**Crystals of space group P4mm that contain palladium and their calculated elastic constant C11 and elastic constant C12**

We calculate the elastic constant C11 and elastic constant C12 of 13 crystals of space group P4mm that contain palladium with PET-OMat-S, using UPET, and collect the values in the table below. The column for mean atomic mass comes from the formula alone and not from the calculations.

\begin{tabular}{lrrr}
\hline
crystal & C11 (GPa) & C12 (GPa) & mean atomic mass (u) \\
\hline
Cr3CoNiPd & 127.6 & 222 & 63.3 \\
FeCo3Ni3Pd & 240.3 & 165 & 64.4 \\
Mn3CoNiPd & 193.2 & 120 & 64.8 \\
AlGaNiPd & 177.0 & 125 & 65.5 \\
MnFe4Ni3Pd2 & 300.1 & 63 & 66.7 \\
CoPd3Si2Ge2 & 256.4 & 58 & 72.5 \\
Fe5Ni2Pd2Pt & 319.7 & 27 & 80.5 \\
Ba2Pd4Si3P & 135.5 & 44 & 81.6 \\
FePdRh2 & 315.5 & 65 & 92.0 \\
Ba2Pd4As3P & 123.5 & 24 & 95.6 \\
Cd3CoAgPd3 & 122.3 & 71 & 102.9 \\
Ba2Pd4Sb3P & 108.0 & 27 & 109.7 \\
Ba2Pd4Bi3P & 92.7 & 21 & 135.8 \\
\hline
\end{tabular}

Cr3CoNiPd has the highest elastic constant C12 in the table, 222 GPa, and Ba2Pd4Bi3P has the lowest, 21 GPa. The table shows a general tendency for the mean atomic mass to decrease as the elastic constant C12 increases, although not in every case. An exception is Cd3CoAgPd3: its elastic constant C12 of 71 GPa is higher than that of Fe5Ni2Pd2Pt (27 GPa), while its mean atomic mass of 102.9 u is higher than that of Fe5Ni2Pd2Pt (80.5 u). Along Ba2Pd4As3P 24 GPa, Ba2Pd4Sb3P 27 GPa, Ba2Pd4Bi3P 21 GPa, where one element moves down its group of the periodic table, the elastic constant C12 goes up at some steps and down at others. Splitting the table, we find a mean elastic constant C12 of 127 GPa for the 5 crystals that contain cobalt and of 50 GPa for the rest.